# Table of estimated Vickers hardness, basal-plane phonon-limited electron mobility at 300 K and phonon-limited hole mobility at 300 K for crystals that contain arsenic

Here are 8 crystals that contain arsenic with their estimated Vickers hardness, basal-plane phonon-limited electron mobility at 300 K and phonon-limited hole mobility at 300 K. The values come from PBEsol calculations run in Quantum ESPRESSO 7.5. The mobility also draws on other calculations: HSE06 bands from VASP, and GGA electron–phonon couplings from Quantum ESPRESSO.

```
crystal          estimated Vickers hardness (GPa)  basal-plane phonon-limited electron mobility at 300 K (cm²/(V s))  hole mobility at 300 K (cm²/(V s))
B2SbAs (R3m)                                   15                                                                685                                3130
B3SbAs2 (P3m1)                                 16                                                                848                                2770
AlB2As3 (I-4m2)                                11                                                                395                                1549
AlBAs2 (P3m1)                                   9                                                                415                                 553
AlInAs2 (R3m)                                   5                                                               1880                                 242
GaAlAs2 (R3m)                                   6                                                               4249                                 240
Al2AsP (P3m1)                                   6                                                                270                                 238
AlInAsP (P3m1)                                  5                                                                889                                 188
```

Averaged over the 4 crystals that contain boron, the estimated Vickers hardness is 13 GPa. For the rest it is 6 GPa. Phonon-limited hole mobility at 300 K and estimated Vickers hardness tend to move together here. The crystals with a higher phonon-limited hole mobility at 300 K mostly show a higher estimated Vickers hardness. AlInAs2 and Al2AsP go against this. AlInAs2 has the higher phonon-limited hole mobility at 300 K of the two (242 cm²/(V s) against 238 cm²/(V s)), yet its estimated Vickers hardness is lower: 5 GPa against 6 GPa.